### Crystals of four elements compared by formation energy and net spin moment per atom

The table lists the formation energy and net spin moment per atom of 16 crystals of four elements, calculated with PBE in SIESTA 5.4.2.

| crystal | structure | formation energy (eV/atom) | net moment per atom (μB) |
|---|---|---|---|
| MnCo9PtRu | P3m1 | 0.08 | 1.554 |
| Co2NiCu4Pt | P4mm | 0.04 | 0.515 |
| Mn2Co2SbAs | P-4m2 | -0.06 | 1.005 |
| Fe2Ni2PdPt3 | Pmm2 | -0.19 | 1.180 |
| TiV2WS8 | C2/m | -0.85 | 0.114 |
| NaFe4BiO8 | R3m | -1.21 | 1.010 |
| Mn2BiPO6 | R3m | -1.55 | 0.800 |
| Li3VNi3O8 | R-3m | -1.55 | 0.267 |
| NbFeSn2O6 | Amm2 | -1.70 | 0.500 |
| NbFePb2O6 | P4/mmm | -1.74 | 0.423 |
| Zr2HfVN4 | P4mm | -1.75 | 0.223 |
| TiInH2O4 | Pm | -1.79 | 0.119 |
| CaHfRu2O6 | R32 | -2.02 | 0.199 |
| Ca4Mn2In2O11 | P4/mmm | -2.07 | 0.316 |
| HfNbV2O8 | P2 | -2.75 | 0.250 |
| HfTiV2O8 | P2 | -2.83 | 0.167 |

Of all entries, MnCo9PtRu has the largest net spin moment per atom, at 1.554 μB, and TiV2WS8 the smallest net spin moment per atom, at 0.114 μB. Crystals with a larger net spin moment per atom mostly have a higher formation energy as well. Compare Ca4Mn2In2O11 with TiV2WS8: the net spin moment per atom is 0.316 μB for Ca4Mn2In2O11 and 0.114 μB for TiV2WS8, while the formation energy is -2.07 eV/atom and -0.85 eV/atom. So the crystal with the larger net spin moment per atom here has the lower formation energy.